The following values of mean nearest-neighbour distance and density were obtained from PBE calculations in GPAW for 12 crystals that contain nickel.

| crystal | structure | mean nearest-neighbour distance (Å) | density (g/cm³) |
|---|---|---|---|
| VNi3Si8 | Cmmm | 2.364 | 4.47 |
| Ni2SiGe | Pmc2_1 | 2.317 | 6.98 |
| FeNi2Pt | P-3m1 | 2.527 | 12.08 |
| La2Ni5Cu5 | Amm2 | 2.552 | 8.14 |
| Fe2CoNi2Pt5 | P4mm | 2.664 | 15.33 |
| Fe4Co3Ni | Im-3m | 2.469 | 8.22 |
| CeCdNi4 | F-43m | 2.633 | 9.12 |
| Zn2CdNi | P4/mmm | 2.609 | 8.22 |
| Ni2Pd | CdI2 type | 2.514 | 9.82 |
| CoNiCu2 | Pmm2 | 2.489 | 8.88 |
| Co3Ni3WMo | P-6m2 | 2.518 | 11.20 |
| NiSe2 | Pa-3 | 2.465 | 6.87 |

- As a general tendency, the mean nearest-neighbour distance is larger where the density is higher.
- One exception concerns Ni2Pd and Zn2CdNi. The density is higher for Ni2Pd (9.82 g/cm³) than for Zn2CdNi (8.22 g/cm³), while the mean nearest-neighbour distance of Ni2Pd, at 2.514 Å, is smaller than that of Zn2CdNi, at 2.609 Å.
- A further exception is FeNi2Pt. Its density of 12.08 g/cm³ is higher than the 9.12 g/cm³ of CeCdNi4, yet its mean nearest-neighbour distance, 2.527 Å, is smaller than that of CeCdNi4 (2.633 Å).
- The mean nearest-neighbour distance is largest for Fe2CoNi2Pt5, at 2.664 Å, and smallest for Ni2SiGe, at 2.317 Å.

Since PBE generally gives slightly larger volumes than those measured, the calculated densities are slightly low.